For 12 point defects in crystals that contain oxygen, the maximum atomic spin moment and maximum gap near the Fermi level were calculated with PBEsol in FLEUR, and the results are collected below.

\begin{tabular}{lrrrr}
\hline
crystal & crystal structure & defect & max. spin moment of an atom (μB) & max. gap near the Fermi level (eV) \\
\hline
MnO & R-3m & Mn vacancy, −3.6\% biaxial strain in the (0001) plane, cell of 27 atoms & 4.088 & 0.50 \\
SiGeO4 & Pmmm & 25\% Fe & 1.537 & 0.45 \\
Sc2SO2 & P6\_3/mmc & 25\% Ti & 0.694 & 1.24 \\
NaRhO2 & R-3m & 25\% Mg, −3\% biaxial strain in the (0001) plane & 0.688 & 0.25 \\
Ba2TiPbO6 & Fm-3m & 16.7\% N & 0.576 & 0.43 \\
SnO2 & P4\_2/mnm & Sn vacancy, cell of 23 atoms & 0.570 & 1.13 \\
BaSrMgTeO6 & F-43m & 16.7\% N & 0.540 & 1.00 \\
La3YO6 & Cm & 16.7\% N & 0.515 & 3.09 \\
HfO2 & P2\_1/c & 12.5\% N & 0.482 & 3.13 \\
Mg2ZnO3 & P-3m1 & Ag-doped, cell of 24 atoms & 0.426 & 1.65 \\
MgO & rock salt & As-doped, cell of 32 atoms & 0.385 & 2.66 \\
NaScO2 & R-3m & Pb-doped, +4.5\% biaxial strain in the (0001) plane, cell of 28 atoms & 0.128 & 3.08 \\
\hline
\end{tabular}

Crystals with a larger maximum gap near the Fermi level tend to have a smaller maximum atomic spin moment. Not every pair fits, however. Compared with NaRhO2 with 25% Mg, the Mn vacancy in MnO has the larger maximum gap near the Fermi level, 0.50 eV against 0.25 eV, and still its maximum atomic spin moment of 4.088 μB is larger than the 0.688 μB of NaRhO2 with 25% Mg. Among these crystals, Pb-doped NaScO2 has the smallest maximum atomic spin moment, 0.128 μB, and the Mn vacancy in MnO the largest, 4.088 μB.